**Crystals of space group Cm: formation energy, mean nearest-neighbour distance and Poisson's ratio**

The table below lists the formation energy, mean nearest-neighbour distance and Poisson's ratio of 9 crystals of space group Cm, all calculated with PET-MAD-S 1.6+D3(BJ) in UPET.

| crystal | formation energy (eV/atom) | mean nearest-neighbour distance (Å) | Poisson's ratio |
|---|---|---|---|
| YSc5InN7 | -1.9222 | 2.2282 | 0.195 |
| YGa4InN6 | -0.7910 | 1.9817 | 0.306 |
| In3SbSe4S2 | -0.6211 | 2.6378 | 0.337 |
| In6Te2SeS3 | -0.6130 | 2.6236 | 0.280 |
| Cd2SbPS6 | -0.4829 | 2.2901 | 0.267 |
| AlGa2B3P6 | -0.2697 | 2.0658 | 0.205 |
| Al2Ga3InSb6 | -0.2068 | 2.6587 | 0.278 |
| Hf2TiSi3C6 | -0.1743 | 1.9403 | 0.330 |
| SbP5 | 0.0848 | 2.2760 | 0.189 |

- The highest Poisson's ratio in the table belongs to In3SbSe4S2 (0.337). The lowest belongs to SbP5 (0.189).
- In this table I can't see any clear relation between formation energy and Poisson's ratio.
- If you take the 3 entries that contain phosphorus, their Poisson's ratio averages 0.220. For the others the average is 0.288.